Change in volume per atom, maximum gap near the Fermi level and distance to the site's neighbours for point defects in crystals that contain oxygen

The change in volume per atom, maximum gap near the Fermi level and distance to the site's neighbours of 11 point defects in crystals that contain oxygen were calculated with PBE in Quantum ESPRESSO 7.5 and are listed below.

```
crystal    crystal structure                      defect  change in volume (%)  max. gap near the Fermi level (eV)  mean distance to neighbours (Å)
TiO2                    Pnma   N-doped, cell of 24 atoms                  1.20                                 1.2                            1.896
ZrTiO4                Pmn2_1   V-doped, cell of 24 atoms                 -0.66                                 2.5                            1.900
ZrHfGe2O8                I-4  Sb-doped, cell of 24 atoms                  3.95                                 1.9                            2.027
MgCdC2O6                 R-3  Ga-doped, cell of 40 atoms                  1.59                                 3.1                            2.034
ZnAl4CdO8              F-43m                      25% Ge                  5.26                                 1.7                            2.093
SrZrO3      cubic perovskite                     16.7% N                  2.13                                 2.0                            2.155
ZrHfO4                  P2_1  Cu-doped, cell of 24 atoms                 -1.00                                 3.4                            2.170
MgZn2O3                 P3m1  Sb-doped, cell of 36 atoms                  3.98                                 1.1                            2.178
ScInO3                   R32  Ge-doped, cell of 40 atoms                 -0.53                                 2.0                            2.182
Ba2ZrTiO6               P4mm   F-doped, cell of 40 atoms                  0.39                                 2.4                            2.219
InCuO2              P6_3/mmc  Pb-doped, cell of 32 atoms                  2.83                                 0.2                            2.362
```

The change in volume per atom tends to be smaller where the maximum gap near the Fermi level is larger. An exception: the maximum gap near the Fermi level of Ga-doped MgCdC2O6 is larger than that of Ge-doped ScInO3 (3.1 eV against 2.0 eV), but its change in volume per atom is larger (1.59 % against -0.53 %). Cu-doped ZrHfO4 has the largest maximum gap near the Fermi level in the table, 3.4 eV, and Pb-doped InCuO2 the smallest, 0.2 eV.